For 7 crystals that contain copper, the table gives the Poisson's ratio, Young's modulus, minimum optical phonon frequency and volume per atom as calculated with HISS in the unnamed code.

```
crystal             Poisson's ratio  Young's modulus (GPa)  min. optical phonon at Γ (cm⁻¹)  volume per atom (Å³)
LaCuO2 (P6_3/mmc)            0.3741                     84                               33                  18.0
Al2CuIr (Heusler)            0.3525                    168                              122                  13.2
NiCuPd4Sn2 (Pmmm)            0.3487                    143                               80                  15.0
Al2Cu2SeS3 (C2)              0.3024                     95                               78                  19.3
Sr2NiCuSb2 (P-6m2)           0.2819                     74                               62                  25.7
Sr2NiCuAs2 (P-6m2)           0.2688                     95                               77                  21.9
Sr2NiCuP2 (P-6m2)            0.2658                    110                               96                  20.2
```

In most cases, a crystal with a higher minimum optical phonon frequency also has a higher Young's modulus. Sr2NiCuSb2 and LaCuO2 are an exception. With 62 cm⁻¹ against 33 cm⁻¹, Sr2NiCuSb2 has the higher minimum optical phonon frequency, yet its Young's modulus of 74 GPa is lower than the 84 GPa of LaCuO2. Down the group, the minimum optical phonon frequency falls step by step: Sr2NiCuP2 96 cm⁻¹, Sr2NiCuAs2 77 cm⁻¹, Sr2NiCuSb2 62 cm⁻¹.